**Computed density, minimum direct gap and volume per atom of crystals that contain titanium**

This table holds calculated density, minimum direct gap and volume per atom for 8 crystals that contain titanium. The calculations used vdW-DF and were run in SIESTA 5.4.2.

| crystal | structure | density (g/cm³) | minimum direct gap (eV) | volume per atom (Å³) |
|---|---|---|---|---|
| TiO2 | P4_2/mnm | 4.040 | 1.8 | 10.9 |
| Ti2CN4 | P-3m1 | 3.520 | 1.4 | 11.0 |
| SrTiO3 | I4/mcm | 4.846 | 1.8 | 12.6 |
| SrTiO3 | cubic perovskite | 4.845 | 2.2 | 12.6 |
| ZrHfTi2O8 | C222 | 5.095 | 2.1 | 13.4 |
| TiGeO3 | P4mm | 4.016 | 2.9 | 13.9 |
| PbTiO3 | P4mm | 6.869 | 3.0 | 14.7 |
| Ti2N2O | Cmc2_1 | 2.735 | 2.1 | 17.0 |

Crystals with a larger minimum direct gap mostly have a larger volume per atom as well. An exception to this is TiGeO3. Its minimum direct gap (2.9 eV) is larger than that of Ti2N2O (2.1 eV), yet its volume per atom (13.9 Å³) is smaller than the 17.0 Å³ of Ti2N2O. Of the crystals in the table, PbTiO3 has the largest minimum direct gap, at 3.0 eV, and Ti2CN4 has the smallest minimum direct gap, at 1.4 eV.